Here we present defect formation energy, density of states near the Fermi level and outward shift of the neighbours for 11 tantalum vacancies in crystals that contain nitrogen, all calculated with r2SCAN in VASP.

```json
[
  {"crystal": "TaNbN2", "crystal structure": "Cm", "defect": "Ta vacancy (site 1 of 2), cell of 23 atoms", "defect formation energy (eV)": 3.440, "DOS within 0.4 eV of the Fermi level (states/eV per atom)": 0.194, "mean outward shift of neighbours (Å)": 0.14},
  {"crystal": "TaNb2CN2", "crystal structure": "P3m1", "defect": "Ta vacancy, cell of 23 atoms", "defect formation energy (eV)": 4.085, "DOS within 0.4 eV of the Fermi level (states/eV per atom)": 0.310, "mean outward shift of neighbours (Å)": 0.11},
  {"crystal": "Ta2Nb2CN3", "crystal structure": "P3m1", "defect": "Ta vacancy (next to 3 C and 3 N), cell of 31 atoms", "defect formation energy (eV)": 3.961, "DOS within 0.4 eV of the Fermi level (states/eV per atom)": 0.267, "mean outward shift of neighbours (Å)": 0.11},
  {"crystal": "TaN", "crystal structure": "WC type", "defect": "Ta vacancy, cell of 35 atoms", "defect formation energy (eV)": 3.737, "DOS within 0.4 eV of the Fermi level (states/eV per atom)": 0.170, "mean outward shift of neighbours (Å)": 0.10},
  {"crystal": "TiTaNb2N4", "crystal structure": "P3m1", "defect": "Ta vacancy, cell of 31 atoms", "defect formation energy (eV)": 3.495, "DOS within 0.4 eV of the Fermi level (states/eV per atom)": 0.346, "mean outward shift of neighbours (Å)": 0.09},
  {"crystal": "TaVN", "crystal structure": "P4/nmm", "defect": "Ta vacancy, cell of 23 atoms", "defect formation energy (eV)": 2.866, "DOS within 0.4 eV of the Fermi level (states/eV per atom)": 0.496, "mean outward shift of neighbours (Å)": 0.08},
  {"crystal": "Ta4NbN5", "crystal structure": "P-6m2", "defect": "Ta vacancy (site 2 of 2), cell of 39 atoms", "defect formation energy (eV)": 3.844, "DOS within 0.4 eV of the Fermi level (states/eV per atom)": 0.176, "mean outward shift of neighbours (Å)": 0.07},
  {"crystal": "Ta3WN4", "crystal structure": "P-6m2", "defect": "Ta vacancy (site 1 of 2), cell of 31 atoms", "defect formation energy (eV)": 1.575, "DOS within 0.4 eV of the Fermi level (states/eV per atom)": 0.207, "mean outward shift of neighbours (Å)": 0.06},
  {"crystal": "TaW2N3", "crystal structure": "R32", "defect": "Ta vacancy, cell of 23 atoms", "defect formation energy (eV)": -0.516, "DOS within 0.4 eV of the Fermi level (states/eV per atom)": 0.304, "mean outward shift of neighbours (Å)": 0.05},
  {"crystal": "Ta2WMoN4", "crystal structure": "P3m1", "defect": "Ta vacancy (site 2 of 2), cell of 31 atoms", "defect formation energy (eV)": 0.666, "DOS within 0.4 eV of the Fermi level (states/eV per atom)": 0.210, "mean outward shift of neighbours (Å)": 0.02},
  {"crystal": "TaWMo2N4", "crystal structure": "P2/m", "defect": "Ta vacancy, cell of 31 atoms", "defect formation energy (eV)": 1.466, "DOS within 0.4 eV of the Fermi level (states/eV per atom)": 0.417, "mean outward shift of neighbours (Å)": 0.00}
]
```

Crystals with a higher defect formation energy tend to have a larger outward shift of the neighbours as well. The trend does not hold for the Ta vacancy in Ta4NbN5 and the Ta vacancy in TaNbN2. Although the Ta vacancy in Ta4NbN5 has the higher defect formation energy (3.844 eV versus 3.440 eV), its outward shift of the neighbours of 0.07 Å is smaller than the 0.14 Å of the Ta vacancy in TaNbN2. The Ta vacancy in TaWMo2N4 and the Ta vacancy in TaW2N3 do not follow the tendency either, since the Ta vacancy in TaWMo2N4 has the higher defect formation energy (1.466 eV vs. −0.516 eV) while its outward shift of the neighbours is smaller than that of the Ta vacancy in TaW2N3 (0.00 Å vs. 0.05 Å). The Ta vacancy in TaNbN2 shows the largest outward shift of the neighbours in the table, at 0.14 Å, while the Ta vacancy in TaWMo2N4 shows the smallest, at 0.00 Å. The defects are neutral, and their energies refer to atoms exchanged with the pure elements.